### Table of band gaps for crystals that contain aluminium

The band gaps of 10 crystals that contain aluminium are tabulated below. I obtained them from calculations with HSE06, carried out in Quantum ESPRESSO. I did not relax the structures in this step. They had been relaxed with r2SCAN beforehand. The column with the mean atomic mass comes from the formula alone.

```
crystal                    band gap (eV)  mean atomic mass (u)
LiTiAlPd (F-43m)                    1.12                    47
ScAl2B5N8 (Cm)                      3.72                    17
LiAl2AgO4 (P-6m2)                   3.43                    29
LaAlO3 (cubic perovskite)           4.84                    43
HfAlAu (half-Heusler)               1.05                   134
Al2CuAgO4 (P-6m2)                   2.48                    36
Ca2AlAgS4 (I-42m)                   3.00                    43
LiHfAlPd (F-43m)                    1.09                    80
LiZrAlPd (F-43m)                    1.09                    58
AlP (zinc blende)                   2.34                    29
```

LaAlO3 has the largest band gap in the table, at 4.84 eV, and HfAlAu the smallest band gap, at 1.05 eV. I see a tendency for the mean atomic mass to run against the band gap: where the band gap is larger, the mean atomic mass is mostly lower. An example against the trend: LaAlO3 has a larger band gap than AlP, 4.84 eV compared with 2.34 eV, and still a higher mean atomic mass, 43 u compared with 29 u. The 3 crystals that contain palladium have a mean band gap of 1.10 eV. For the others the mean is 2.98 eV.